### Defect formation energy and maximum shift of a host atom, calculated for selenium interstitials

We calculated defect formation energy and maximum shift of a host atom for 6 selenium interstitials with r2SCAN+D3(BJ), running the unnamed code. The values follow.

| crystal | crystal structure | defect | defect formation energy (eV) | max. shift of a host atom (Å) |
|---|---|---|---|---|
| Hf3Sn3Te4Se2S6 | P3 | Se interstitial, cell of 37 atoms | 0.664 | 0.353 |
| Bi3Sb3Te5Se4 | Cm | Se interstitial, cell of 31 atoms | 0.733 | 1.240 |
| Se | P3_121 | Se interstitial, cell of 28 atoms | 1.252 | 0.976 |
| WMo3Se8 | P-6m2 | Se interstitial, cell of 37 atoms | 2.220 | 1.691 |
| NbWSe4 | P-6m2 | Se interstitial, cell of 55 atoms | 2.223 | 1.201 |
| TiSe2 | P6_3mc | Se interstitial, cell of 25 atoms | 4.357 | 0.291 |

In these data, defect formation energy does not follow maximum shift of a host atom in any clear way. The highest defect formation energy is that of the Se interstitial in TiSe2, at 4.357 eV, and the lowest is that of the Se interstitial in Hf3Sn3Te4Se2S6, at 0.664 eV. Defect energies are for neutral defects, with atoms exchanged with the pure elements.